### Results for crystals of space group C2/m: volume per atom and formation energy

The table lists the volume per atom and formation energy of 10 crystals of space group C2/m, as calculated with PET-OMAD-S in UPET 0.3.1. Unlike the other columns, the mean atomic mass follows from the formula alone.

| crystal | mean atomic mass (u) | volume per atom (Å³) | formation energy (eV/atom) |
|---|---|---|---|
| Ti5Nb2N7 | 37 | 9.65 | -1.745 |
| Sr3Zn6Sb2As4 | 80 | 23.29 | -0.587 |
| CsYAl8 | 44 | 21.84 | -0.026 |
| ZrPtSn2Se8 | 96 | 24.88 | -0.561 |
| HfWN2 | 98 | 10.82 | -0.977 |
| Ag2SbPS4 | 62 | 18.48 | -0.080 |
| Y2C3N6 | 27 | 12.50 | -0.881 |
| Sr3Hf3Al16 | 56 | 20.13 | -0.165 |
| Hf2V2CN3 | 64 | 10.15 | -1.298 |
| GaAlN2 | 31 | 8.86 | -0.766 |

CsYAl8 shows the highest formation energy of the table and Ti5Nb2N7 the lowest. In general, the volume per atom is larger where the formation energy is higher. One exception is given by Ag2SbPS4 and Sr3Zn6Sb2As4, with values of formation energy of -0.080 eV/atom and -0.587 eV/atom and values of volume per atom of 18.48 Å³ and 23.29 Å³. Here the crystal with the higher formation energy, Ag2SbPS4, has the smaller volume per atom. The mean formation energy is -1.133 eV/atom for the 5 crystals that contain nitrogen and -0.284 eV/atom for all others. Calculations of this kind do not establish that every one of these crystals can be made. Some of them exist only on paper.